# Summary of band gap, mean nearest-neighbour distance and effective hole mass for crystals that contain arsenic

For 7 crystals that contain arsenic, the band gap, mean nearest-neighbour distance and effective hole mass were calculated with PBEsol in VASP 6.6.1. The results are given in the following table. The mean atomic mass is included for reference. It is determined by the formula, not by the calculations.

```
crystal      structure  band gap (eV)  mean nearest-neighbour distance (Å)  mean atomic mass (u)  hole mass (mₑ)
TaNbAs2O8           Pm            1.8                                 1.91                  46.0             2.0
Ca8BiAs3O2        Amm2            1.1                                 2.59                  56.2             0.3
B3As2P            Imm2            1.0                                 1.99                  35.5             0.3
Al4In3As4P3        R3m            0.8                                 2.48                  60.4             0.2
AlGa3AsP3           Cm            1.3                                 2.37                  50.5             0.2
Al4Sb3As            Cm            0.8                                 2.57                  68.5             0.2
AlGa6As3P4         R3m            1.0                                 2.38                  56.7             0.2
```

The 4 crystals that contain aluminium have a mean band gap of 1.0 eV, compared with 1.3 eV for the remaining crystals. As a rule, though not without exceptions, the crystals with the higher mean atomic mass are those with the smaller band gap. The tendency is not followed by AlGa3AsP3 and B3As2P. Here AlGa3AsP3 has the higher mean atomic mass, 50.5 u compared with 35.5 u, while its band gap of 1.3 eV is larger than the value of 1.0 eV for B3As2P.